## Calculated refractive index, volume per atom and birefringence of crystals that contain barium

We ran PBE calculations in the unnamed plane-wave code for 6 crystals that contain barium. The table gives the resulting refractive index, volume per atom and birefringence for each of them.

| crystal | structure | long-wavelength refractive index | volume per atom (Å³) | birefringence, extraordinary less ordinary index |
|---|---|---|---|---|
| Ba2ZnMoO6 | Fm-3m | 2.31 | 13.7 | 0.00 |
| BaSrTi2O6 | Fm-3m | 2.55 | 12.6 | 0.00 |
| BaBrF | P4/nmm | 1.79 | 26.1 | -0.03 |
| Ba2IBrF2 | P4mm | 1.84 | 28.6 | -0.05 |
| BaIF | P4/nmm | 1.90 | 30.4 | -0.06 |
| BaTiO3 | R3m | 2.35 | 13.4 | -0.14 |

At the top of the range, the volume per atom of BaIF is largest, at 30.4 Å³. At the bottom sits BaSrTi2O6, with 12.6 Å³. As a rule, though not without exceptions, a crystal with a higher refractive index in this table has a smaller volume per atom. An exception to this trend shows up with BaIF and BaBrF. Although BaIF has the higher refractive index of the two (1.90 against 1.79), its volume per atom is larger, at 30.4 Å³ against 26.1 Å³.